Mean nearest-neighbour distance, Poisson's ratio and Debye temperature of crystals that contain silicon

Below are the mean nearest-neighbour distance, Poisson's ratio and Debye temperature of 11 crystals that contain silicon. They come from PBE calculations in the unnamed code.

| crystal | mean nearest-neighbour distance (Å) | Poisson's ratio | elastic Debye temperature (K) |
|---|---|---|---|
| Y5Si3Ge (P6_3/mcm) | 2.95 | 0.2638 | 337 |
| WSi2 (I4/mmm) | 2.61 | 0.1625 | 606 |
| CoSi (P2_13) | 2.32 | 0.2749 | 626 |
| ZnCdSiS4 (Imma) | 2.38 | 0.3456 | 310 |
| SiSe2 (I-42d) | 2.31 | 0.2025 | 213 |
| LaScSi2O7 (C2) | 1.75 | 0.3156 | 523 |
| Nb3Si (Pm-3n) | 2.63 | 0.3051 | 425 |
| ZnSiAs2 (I-42d) | 2.41 | 0.2380 | 359 |
| Mo3Si (Pm-3n) | 2.53 | 0.2779 | 517 |
| Si3GeO8 (C2) | 1.64 | -0.0958 | 469 |
| VSi2 (P6_422) | 2.49 | 0.1691 | 793 |

The Poisson's ratio does not follow the mean nearest-neighbour distance in any clear way here. The mean nearest-neighbour distance ranges from 1.64 Å for Si3GeO8 to 2.95 Å for Y5Si3Ge.